This entry collects band gap, mean nearest-neighbour distance and energy above the bulk for 7 sheets that contain iodine. The values come from r2SCAN+rVV10 calculations carried out in the unnamed plane-wave code.

```
crystal            form  band gap (eV)  mean nearest-neighbour distance (Å)  energy above the bulk (J/m²)
PbI2       single layer          2.953                                 3.24                          0.18
Y2GeI2     single layer          0.428                                 2.99                          0.22
GeSnI2Br2  single layer          1.883                                 2.93                          0.19
LaBiI2O2       2 layers          1.405                                 2.72                          0.30
WPI        single layer          0.000                                 2.56                          0.97
NbI2O          3 layers          1.085                                 2.34                          0.27
NiIClO8    single layer          2.069                                 1.64                          0.24
```

Crystals with a higher energy above the bulk generally have a smaller band gap, though not without exception. LaBiI2O2 does not follow this pattern: its energy above the bulk is higher than that of Y2GeI2 (0.30 J/m² against 0.22 J/m²), yet its band gap is larger (1.405 eV against 0.428 eV).